## Substitution energy and change in volume per atom of point defects in crystals that contain germanium

Below are calculated values of the substitution energy and change in volume per atom for 10 point defects in crystals that contain germanium. The method throughout was PBEsol, run in CP2K 2026.2.

```
crystal,crystal structure,defect,substitution energy (eV),change in volume (%)
Ge,P4_32_12,"Co-doped, cell of 48 atoms",1.688,-2.0
SiGe2Sn,R3m,"Al-doped, cell of 28 atoms",-0.118,-1.8
Hf2Ge,I4/mcm,"As-doped, cell of 24 atoms",-0.567,-0.3
Ge3Sn,R3m,"Si-doped, +0.5% biaxial strain in the (0001) plane, cell of 28 atoms",0.144,-0.3
Si2Ge3Sn,P3m1,"As-doped, cell of 24 atoms",0.478,0.4
Si7Ge,P-42m,"Sb-doped, −2.25% biaxial strain in the (001) plane, cell of 32 atoms",0.976,0.9
Pt3SiGe,Cmcm,"Sn-doped, cell of 30 atoms",0.520,1.3
SrLi2HfGe2,P-62m,"Bi-doped, cell of 36 atoms",-0.181,1.3
Si2GeSn,Pmm2,"In-doped, cell of 24 atoms",0.506,1.9
Si4GeC3,P-4m2,"P-doped, cell of 32 atoms",1.230,3.6
```

The highest substitution energy in the table belongs to Co-doped Ge (1.688 eV), and the lowest to As-doped Hf2Ge (-0.567 eV). Change in volume per atom and substitution energy do not appear to be connected in any clear way across these crystals.